## Results for point defects in crystals that contain nitrogen: maximum shift of a host atom and outward shift of the neighbours

We computed maximum shift of a host atom and outward shift of the neighbours with MACE-MPA-0 in MACE 0.3.16 for 19 point defects in crystals that contain nitrogen, and the table gives the results.

| crystal | crystal structure | defect | max. shift of a host atom (Å) | mean outward shift of neighbours (Å) |
|---|---|---|---|---|
| YScIn2N4 | Pmm2 | N vacancy (site 1 of 4), cell of 31 atoms | 0.04 | 0.010 |
| TaNbN2 | Imm2 | Ta vacancy, cell of 31 atoms | 0.09 | 0.085 |
| Ge3N4 | Fd-3m | N vacancy, cell of 27 atoms | 0.15 | −0.021 |
| Ge2SiN4 | R3m | Si vacancy (6-fold site), cell of 27 atoms | 0.23 | 0.199 |
| Si3Ge3N8 | P31c | N vacancy (next to 3 Si), cell of 27 atoms | 0.06 | −0.057 |
| Zr3N4 | Fd-3m | Zr vacancy (4-fold site), cell of 27 atoms | 0.18 | 0.180 |
| Sc3InN4 | I4/mmm | In vacancy, cell of 31 atoms | 0.09 | 0.064 |
| InN | wurtzite | N vacancy, cell of 35 atoms | 0.13 | −0.124 |
| Ga2AsN | P3m1 | Ga-on-As antisite, cell of 36 atoms | 0.16 | −0.036 |
| WMo3N4 | P-3m1 | Mo vacancy (site 2 of 2), cell of 31 atoms | 0.10 | 0.004 |
| ScInN2 | P4/mmm | In-on-Sc antisite, cell of 32 atoms | 0.05 | 0.036 |
| Zr4CN3 | R-3m | C vacancy, cell of 31 atoms | 0.06 | 0.064 |
| TiSiN2O | P2_1 | N vacancy (next to 1 Si and 2 Ti), cell of 29 atoms | 0.31 | −0.132 |
| TiN | rock salt | N vacancy, cell of 31 atoms | 0.08 | 0.083 |
| MoN | P6_3/mmc | Mo vacancy (site 1 of 2), cell of 31 atoms | 0.14 | 0.015 |
| Sc3AlGaN5 | Cm | N vacancy (next to 1 Al and 5 Sc), cell of 29 atoms | 0.16 | 0.097 |
| Zr3Si3N8 | R3 | N vacancy (next to 3 Si), cell of 27 atoms | 0.17 | 0.035 |
| Si2N2O | Cmc2_1 | O vacancy, cell of 39 atoms | 0.24 | −0.233 |
| ScAlN2 | Pmn2_1 | Sc vacancy, cell of 31 atoms | 0.23 | 0.186 |

There is no obvious pattern linking the maximum shift of a host atom to the outward shift of the neighbours in these results. The largest outward shift of the neighbours in the table belongs to the Si vacancy in Ge2SiN4 (0.199 Å), the smallest to the O vacancy in Si2N2O (−0.233 Å).